# Computed Young's modulus, elastic constant C44, maximum zone-centre phonon frequency without LO shift and Poisson's ratio across crystals that contain germanium

We report the Young's modulus, elastic constant C44, maximum zone-centre phonon frequency without LO shift and Poisson's ratio of 13 crystals that contain germanium. The values were obtained from MACE-MPA-0 calculations in MACE.

| crystal | structure | Young's modulus (GPa) | C44 (GPa) | max. phonon at Γ, no LO shift (cm⁻¹) | Poisson's ratio |
|---|---|---|---|---|---|
| MgGeSe3 | R-3 | 35.66 | 9.81 | 230.0 | 0.383 |
| SiGe6O8 | F-43m | 56.41 | 30.36 | 806.4 | 0.310 |
| Si4Ge2SnC3 | P3m1 | 57.64 | 1.01 | 797.8 | 0.402 |
| SiGeSn2 | P-4m2 | 62.81 | 29.56 | 295.1 | 0.332 |
| Ge5Pb | P3m1 | 65.44 | 21.34 | 248.3 | 0.306 |
| Ge2SeS | R-3m | 83.86 | 52.41 | 195.0 | 0.286 |
| Co2NiGe | Heusler | 113.96 | 115.23 | 213.8 | 0.415 |
| NdGaGe | P-6m2 | 114.24 | 55.33 | 250.6 | 0.233 |
| Si9Ge | I-4 | 120.98 | 64.44 | 414.5 | 0.261 |
| Ti3Co3SiGe2 | P-6 | 190.44 | 106.65 | 408.7 | 0.324 |
| ZnCuGe2O6 | R3 | 197.06 | 61.16 | 634.3 | 0.320 |
| Fe2CoGe | F-43m | 210.18 | 125.43 | 239.5 | 0.330 |
| TiTaGe | P-62m | 250.17 | 126.51 | 313.5 | 0.287 |

On the whole, the elastic constant C44 and the Young's modulus rise together, with a higher elastic constant C44 mostly matching a higher Young's modulus. Co2NiGe and ZnCuGe2O6 run against this tendency. Co2NiGe has the higher elastic constant C44 of the two (115.23 GPa against 61.16 GPa), yet its Young's modulus is lower (113.96 GPa against 197.06 GPa). The highest Young's modulus in the table belongs to TiTaGe, at 250.17 GPa, and the lowest Young's modulus to MgGeSe3, at 35.66 GPa. For the 3 crystals that contain cobalt, the mean Young's modulus is 171.53 GPa. The remaining crystals average 104.43 GPa.

Whether all of these crystals can be made is not settled by such calculations. Some of them exist only on paper.